# Calculated substitution energy, change in volume per atom, density of states near the Fermi level and distance to the site's neighbours of gallium-doped crystals

For 6 gallium-doped crystals, we calculated the substitution energy, change in volume per atom, density of states near the Fermi level and distance to the site's neighbours with PBEsol in GPAW 26.7.0, and the results are collected in the table below.

```
crystal  crystal structure                      defect  substitution energy (eV)  change in volume (%)  DOS within 0.4 eV of the Fermi level (states/eV per atom)  mean distance to neighbours (Å)
NbAl12                Im-3  Ga-doped, cell of 26 atoms                       0.0                  −0.1                                                        0.5                             2.85
CaAl2          cubic Laves  Ga-doped, cell of 24 atoms                      −0.2                  −0.3                                                        0.5                             2.82
AlRh3             P6_3/mmc  Ga-doped, cell of 24 atoms                       0.6                   0.1                                                        1.0                             2.69
TaAlOs2            Heusler  Ga-doped, cell of 32 atoms                       0.8                   0.1                                                        0.1                             2.68
GeSn              wurtzite  Ga-doped, cell of 36 atoms                       0.0                  −1.3                                                        0.1                             2.49
Ge4SnC                P3m1  Ga-doped, cell of 24 atoms                      −0.6                  −2.6                                                        0.2                             2.42
```

Among the crystals listed, the highest substitution energy is found for Ga-doped TaAlOs2, at 0.8 eV, while Ga-doped Ge4SnC has the lowest, at −0.6 eV. There is a clear tendency for the substitution energy to be higher in crystals whose change in volume per atom is larger. For Ga-doped CaAl2 and Ga-doped GeSn, the trend does not hold: the change in volume per atom is −0.3 % for Ga-doped CaAl2 and −1.3 % for Ga-doped GeSn, whereas the substitution energy is −0.2 eV and 0.0 eV, respectively, so the substitution energy of Ga-doped CaAl2 is lower.